**Minimum direct gap and formation energy of crystals that contain boron**

For 9 crystals that contain boron, the minimum direct gap and formation energy were obtained from PBE+D3(BJ) calculations in Quantum ESPRESSO 7.5 and are collected in the following table. The mean atomic mass is included for reference and is derived from the chemical formula rather than from the calculations.

```
crystal           mean atomic mass (u)  minimum direct gap (eV)  formation energy (eV/atom)
InB5Sb3N3 (C2)                    48.0                    0.576                       0.231
GaB5Sb3N3 (C2)                    44.3                    0.783                       0.198
AlB5As6 (Amm2)                    44.2                    0.681                       0.517
Al2GaBN4 (P-6m2)                  23.8                    1.869                      −0.374
AlB5P6 (Amm2)                     22.2                    0.857                       0.150
GaB3PN3 (P3m1)                    21.9                    0.912                       0.106
InB7N8 (Imm2)                     18.9                    0.273                      −0.502
AlB5P3N3 (Cm)                     18.0                    1.151                      −0.360
MgB2H8 (P-3m1)                     4.9                    4.734                      −0.118
```

- Among the crystals considered, AlB5As6 has the highest formation energy, at 0.517 eV/atom, while the lowest formation energy, −0.502 eV/atom, is obtained for InB7N8.
- In most cases, the mean atomic mass is higher where the formation energy is higher.
- A deviation is observed for GaB3PN3 compared with Al2GaBN4. Its formation energy is higher (0.106 eV/atom against −0.374 eV/atom), but its mean atomic mass (21.9 u) is lower than that of Al2GaBN4 (23.8 u).
- The trend is not followed by MgB2H8 and InB7N8 either. With −0.118 eV/atom, MgB2H8 has the higher formation energy of the two (compared with −0.502 eV/atom for InB7N8), but its mean atomic mass of 4.9 u is lower than that of InB7N8, 18.9 u.
- The mean formation energy amounts to −0.117 eV/atom for the 6 crystals that contain nitrogen and to 0.183 eV/atom for the others.

It should be kept in mind that such calculations give no indication of whether every one of these crystals can be synthesized. Some are known only on paper.